Electron affinity, band gap and ionisation energy of films that contain tellurium

The table below lists the electron affinity, band gap and ionisation energy of 10 films that contain tellurium, all calculated with HSE03 in VASP. The crystal structures used here had been relaxed beforehand with PBE.

```
crystal,crystal structure,film,electron affinity (eV),band gap (eV),ionisation energy (eV)
Pb3Te2S(10-10),P-3m1,7.8 Å,4.045,0.885,4.93
Sc2GeTe4(100),I-4m2,8.9 Å,3.965,0.995,4.96
Pb3TeSe2(100),Immm,9.6 Å,3.725,1.132,4.86
ScCuTe2(11-20),P3m1,8.5 Å,3.746,1.622,5.37
Pb5TeS4(11-20),R-3m,8.6 Å,3.268,1.714,4.98
CdHgTeSe(11-20),–,"9 Å, Te at the surface",4.073,1.719,5.79
Li4In2Te3(111),–,"11 Å, In at the surface",2.653,2.044,4.70
ZnCdTeSe(11-20),P3m1,8.7 Å,3.757,2.124,5.88
Cd2TeS(11-20),–,"8 Å, Te at the surface",3.643,2.483,6.13
TeO2(010),P2_12_12_1,7.7 Å,2.654,3.971,6.63
```

The ionisation energy ranges from 4.70 eV for Li4In2Te3(111) up to 6.63 eV for TeO2(010). There is a tendency for the ionisation energy and the band gap to rise together: crystals with a higher ionisation energy usually have a larger band gap. Sc2GeTe4(100) and Li4In2Te3(111) go against this. Although Sc2GeTe4(100) has the higher ionisation energy of the two (4.96 eV and 4.70 eV), its band gap of 0.995 eV is smaller than the 2.044 eV of Li4In2Te3(111). The 3 crystals that contain cadmium have a mean ionisation energy of 5.93 eV, the others one of 5.20 eV.